The values in this table come from PBEsol calculations in VASP 6.6.1 and cover the density of states near the Fermi level, mean nearest-neighbour distance, surface energy and work function of 16 films with (100) faces that contain arsenic.

```
crystal	crystal structure	film	DOS within 0.2 eV of the Fermi level (states/eV per atom)	mean nearest-neighbour distance (Å)	surface energy (J/m²)	work function (eV)
Cu2As(100)	P4/nmm	9.4 Å	0.306	2.41	1.0	4.893
NbSiAs(100)	P4/nmm	10.4 Å	0.406	2.56	2.1	4.507
TaSiAs(100)	P4/nmm	10.4 Å	0.443	2.57	2.1	4.542
BaPd2As2(100)	I4/mmm	4.4 Å	0.491	2.58	0.7	3.458
LiZrSiAs(100)	P4/nmm	5.4 Å	0.543	2.56	1.9	4.154
NiRhAs(100)	P4/nmm	7.1 Å	0.599	2.35	1.8	4.887
NiAs2(100)	Pnnm	4.7 Å	0.637	2.24	1.6	4.804
BaNi2As2(100)	I4/mmm	4.1 Å	0.641	2.43	0.8	4.485
MoAs2(100)	C2/m	7.9 Å	0.648	2.55	1.4	4.568
CsZr2As2(100)	I4/mmm	9.1 Å	0.651	2.86	1.0	3.453
ZrCuSiAs(100)	P4/nmm	3.6 Å	0.661	2.45	1.7	4.763
SrPd2As2(100)	P4/nmm	4.4 Å	0.730	2.59	0.8	3.971
Nb2AsP(100)	Imm2	5.0 Å	0.801	2.47	2.7	4.618
VMnAs(100)	P4/nmm	7.1 Å	0.939	2.44	1.7	4.384
In2WMoAs2(100)	C2/m	4.7 Å	1.096	2.73	0.9	4.176
EuRh2As2(100)	I4/mmm	4.0 Å	1.498	2.48	1.2	4.550
```

Cu2As(100) has the largest work function in the table, at 4.893 eV, and CsZr2As2(100) the smallest, at 3.453 eV. In general, the work function falls as the mean nearest-neighbour distance rises, although not in every case. The tendency does not hold between MoAs2(100) and BaNi2As2(100): the mean nearest-neighbour distance is 2.55 Å for MoAs2(100) and 2.43 Å for BaNi2As2(100), but the work function is 4.568 eV for MoAs2(100) and 4.485 eV for BaNi2As2(100), so MoAs2(100) has the larger work function. A close match in mean nearest-neighbour distance (2.56 Å for NbSiAs(100), 2.58 Å for BaPd2As2(100)) comes with a clear difference in work function (4.507 eV for NbSiAs(100), 3.458 eV for BaPd2As2(100)). For the 3 crystals that contain nickel, the mean work function comes to 4.725 eV. The remaining crystals average 4.311 eV.